**Aluminium-doped crystals that contain germanium: distance to the site's neighbours, substitution energy and change in volume per atom**

Collected here are 19 aluminium-doped crystals that contain germanium together with their distance to the site's neighbours, substitution energy and change in volume per atom, as calculated in the unnamed plane-wave code with PBEsol.

```
crystal      crystal structure                      defect  mean distance to neighbours (Å)  substitution energy (eV)  change in volume (%)
GeSn6C5                   P3m1  Al-doped, cell of 36 atoms                           1.9278                      -1.8                  -1.5
MgCoGeO4                  Imma  Al-doped, cell of 28 atoms                           1.9365                      -3.1                  -1.4
Ge9Sn                      R3m  Al-doped, cell of 40 atoms                           2.4519                      -0.2                  -1.3
MnCo2Ge                Heusler  Al-doped, cell of 32 atoms                           2.4602                      -0.5                  -0.2
W4Si5Ge3                  Amm2  Al-doped, cell of 24 atoms                           2.6687                      -0.5                  -0.1
Ge15Sn                    P3m1  Al-doped, cell of 48 atoms                           2.4744                       0.3                   0.0
Ti4Co7Ge6                Im-3m  Al-doped, cell of 34 atoms                           2.4058                       0.2                   0.0
PdPt3Si2Ge2                 Pm  Al-doped, cell of 32 atoms                           2.6462                      -0.7                   0.1
PdPt3Si3Ge                  Pm  Al-doped, cell of 32 atoms                           2.6534                      -0.7                   0.1
Ni6Pt2Si3Ge                 Pm  Al-doped, cell of 24 atoms                           2.5564                      -0.4                   0.2
Si5Ge3                     R3m  Al-doped, cell of 32 atoms                           2.4277                       0.8                   0.4
Si3Ge3Sn2                   Cm  Al-doped, cell of 32 atoms                           2.4899                       0.1                   0.5
SiGe7                   Pmn2_1  Al-doped, cell of 32 atoms                           2.4438                       0.2                   0.6
MoSiGe                    I4mm  Al-doped, cell of 27 atoms                           2.6792                       0.2                   0.6
Mo3Si5Ge                  Fmm2  Al-doped, cell of 27 atoms                           2.6492                       0.3                   0.6
Hf2Ge                   I4/mcm  Al-doped, cell of 24 atoms                           2.7773                       1.2                   0.6
VW2Si3Ge3                   Cm  Al-doped, cell of 27 atoms                           2.6568                       0.3                   0.7
Ti10Si3Ge3               P-62m  Al-doped, cell of 32 atoms                           2.7480                       1.5                   0.8
Si3GeO8                     C2  Al-doped, cell of 48 atoms                           1.7401                       2.8                   2.1
```

The substitution energy ranges from -3.1 eV for Al-doped MgCoGeO4 up to 2.8 eV for Al-doped Si3GeO8. On the whole, the substitution energy is higher where the change in volume per atom is larger, although the rule is not strict. Not every pair fits, however. Compared with Al-doped Ge15Sn, Al-doped Si3Ge3Sn2 has the larger change in volume per atom, 0.5 % against 0.0 %, and still its substitution energy of 0.1 eV is lower than the 0.3 eV of Al-doped Ge15Sn. The comparison of Al-doped PdPt3Si2Ge2 and Al-doped Ge9Sn gives one more exception, because Al-doped PdPt3Si2Ge2 has the larger change in volume per atom (0.1 % against -1.3 %) and still a substitution energy that is lower, namely -0.7 eV for Al-doped PdPt3Si2Ge2 compared with -0.2 eV for Al-doped Ge9Sn. The mean substitution energy is -1.1 eV for the 3 crystals that contain cobalt and 0.2 eV for those that do not.

We treat the defects as neutral, and their energies are taken relative to the pure elements with which atoms are exchanged.